**Point defects in crystals that contain calcium: computed maximum atomic spin moment and change in volume per atom**

Below are 10 point defects in crystals that contain calcium with their maximum atomic spin moment and change in volume per atom. The values were calculated with r2SCAN, using the unnamed code.

```
crystal   crystal structure                      defect  max. spin moment of an atom (μB)  change in volume (%)
Ca2SnO4                Pbam   P-doped, cell of 28 atoms                             0.522                   5.5
CaF2               fluorite  Te-doped, cell of 24 atoms                             0.649                   5.0
CaSnO3                  R-3   P-doped, cell of 40 atoms                             0.494                   3.2
CaV2O5                 Pmmn                    12.5% Nb                             0.923                   1.7
CaSiO3     cubic perovskite   H-doped, cell of 40 atoms                             0.121                   1.3
CaSeO4               I4_1/a   N-doped, cell of 24 atoms                             0.567                   1.0
SrCa2F6              I4/mmm                      10% In                             0.288                   0.7
CaLa2S4               I-42d   P-doped, cell of 28 atoms                             0.454                   0.3
CaRuO3                 Pnma   N-doped, cell of 40 atoms                             1.194                   0.0
CaTiGeO5               C2/c   V-doped, cell of 32 atoms                             0.842                  −1.0
```

I see no clear link between the change in volume per atom and the maximum atomic spin moment here.